**Comparing band gaps among crystals of space group I4/mmm**

The following table gives calculated values for the band gaps of 9 crystals of space group I4/mmm. The calculations were carried out in VASP with HSE06. The geometry of each crystal was fixed in advance by a relaxation with PBEsol. The mean atomic mass is included for comparison. It is fixed by the formula and is not a computed result.

| crystal | mean atomic mass (u) | band gap (eV) |
|---|---|---|
| SnPb4Te5 | 159 | 0.7 |
| SnPb4Se5 | 134 | 0.4 |
| SnPb4S5 | 111 | 0.4 |
| Ba3Y2S6 | 71 | 2.5 |
| Sr2HfO4 | 60 | 5.2 |
| Y2SeO2 | 58 | 3.1 |
| Rb2PtH4 | 53 | 3.7 |
| Li3TaO4 | 33 | 3.0 |
| Li6SeS2 | 21 | 4.1 |

Averaged over the 3 crystals that contain lead, the band gap comes to 0.5 eV, compared with 3.6 eV for the others. When we compare mean atomic mass and band gap, we find that they tend to move in opposite directions: a higher mean atomic mass mostly goes with a smaller band gap. Not every crystal fits this picture. For Sr2HfO4 the mean atomic mass is 60 u, which is higher than the 33 u of Li3TaO4, but for Li3TaO4 the band gap is 3.0 eV, and that of Sr2HfO4, 5.2 eV, is larger.